## Crystals of space group P6_3/mmc that contain carbon, calculated density of states near the Fermi level, lattice parameter a and formation energy

We ran PBEsol calculations in SIESTA 5.4.2 for 9 crystals of space group P6_3/mmc that contain carbon. The table shows the resulting density of states near the Fermi level, lattice parameter a and formation energy. Note on the mass column: these values come from the formulas, not from the calculations.

| crystal | DOS within 0.2 eV of the Fermi level (states/eV per atom) | a (Å) | mean atomic mass (u) | formation energy (eV/atom) |
|---|---|---|---|---|
| Ta2GaC | 0.4 | 3.097 | 110.9 | -0.60 |
| Ti2AlC | 0.3 | 3.042 | 33.7 | -0.79 |
| Ti2GaC | 0.3 | 3.051 | 44.4 | -0.86 |
| Zr2TeC | 0.2 | 3.525 | 80.5 | -1.04 |
| Nb2GaC | 0.4 | 3.122 | 66.9 | -0.63 |
| Nb2AlC | 0.4 | 3.098 | 56.2 | -0.60 |
| GaMo2C | 0.6 | 3.034 | 68.4 | -0.20 |
| Zr2CS | 0.2 | 3.392 | 56.6 | -1.59 |
| Nb2PC | 0.3 | 3.271 | 57.2 | -0.91 |

Zr2TeC has the largest lattice parameter a here (3.525 Å). GaMo2C has the smallest (3.034 Å). Where the formation energy is higher, the lattice parameter a is usually smaller. Nb2AlC and Ti2AlC go against this tendency. Nb2AlC has the higher formation energy (-0.60 eV/atom against -0.79 eV/atom), but its lattice parameter a is larger (3.098 Å against 3.042 Å). Averaged over the 4 crystals that contain gallium, the lattice parameter a is 3.076 Å. For the rest it is 3.266 Å.